Calculated Debye temperature and elastic constant C13 of crystals that contain gallium

We calculated the Debye temperature and elastic constant C13 of 21 crystals that contain gallium with PET-OMat-S, using UPET 0.3.1, and collect the results in the table below.

<table>
<tr><th>crystal</th><th>structure</th><th>elastic Debye temperature (K)</th><th>C13 (GPa)</th></tr>
<tr><td>ScGa3C3</td><td>P6_3/mmc</td><td>635</td><td>55.13</td></tr>
<tr><td>GaMo2C</td><td>R3m</td><td>462</td><td>148.11</td></tr>
<tr><td>AlGa2P2N</td><td>I-4m2</td><td>491</td><td>67.74</td></tr>
<tr><td>LiGaTe2</td><td>I-42d</td><td>189</td><td>20.94</td></tr>
<tr><td>SrLi2Ga</td><td>R-3m</td><td>197</td><td>5.78</td></tr>
<tr><td>Sc5GaN6</td><td>P-6m2</td><td>593</td><td>97.34</td></tr>
<tr><td>Al2GaBN4</td><td>I-42m</td><td>920</td><td>151.33</td></tr>
<tr><td>VGaC2</td><td>P3m1</td><td>472</td><td>98.77</td></tr>
<tr><td>Al3Ga3As2PN3</td><td>P31m</td><td>426</td><td>53.18</td></tr>
<tr><td>ScGa2N3</td><td>P6_3mc</td><td>537</td><td>85.11</td></tr>
<tr><td>GaIn5P6</td><td>P3m1</td><td>304</td><td>29.52</td></tr>
<tr><td>GaAlSb2</td><td>P-4m2</td><td>267</td><td>34.25</td></tr>
<tr><td>TiGa2Ag</td><td>P-6m2</td><td>345</td><td>64.37</td></tr>
<tr><td>Al3GaFeNi3</td><td>P4mm</td><td>471</td><td>140.62</td></tr>
<tr><td>Ga5SbAs2P2</td><td>I-4m2</td><td>327</td><td>42.09</td></tr>
<tr><td>Al2Ga3BiAs4</td><td>R3m</td><td>275</td><td>29.50</td></tr>
<tr><td>Ti2GaFe3</td><td>P6_3/mmc</td><td>442</td><td>104.31</td></tr>
<tr><td>Sc2Ga8Cu</td><td>P4/mmm</td><td>287</td><td>55.33</td></tr>
<tr><td>GaTlBi2</td><td>P3m1</td><td>130</td><td>17.64</td></tr>
<tr><td>Ga2PbH2</td><td>P-3m1</td><td>157</td><td>27.31</td></tr>
<tr><td>YGaN2</td><td>P3m1</td><td>344</td><td>97.67</td></tr>
</table>

- The highest Debye temperature in the table belongs to Al2GaBN4 (920 K) and the lowest Debye temperature to GaTlBi2 (130 K).
- The elastic constant C13 and the Debye temperature are positively correlated: where the elastic constant C13 is higher, the Debye temperature is usually higher too.
- This trend is not without exceptions. Ti2GaFe3 has a higher elastic constant C13 than ScGa3C3 (104.31 GPa against 55.13 GPa), yet its Debye temperature is lower (442 K against 635 K).
- A comparison of ScGa3C3 and Sc2Ga8Cu reveals a clear difference in Debye temperature (635 K and 287 K) despite nearly equal values of the elastic constant C13 (55.13 GPa and 55.33 GPa).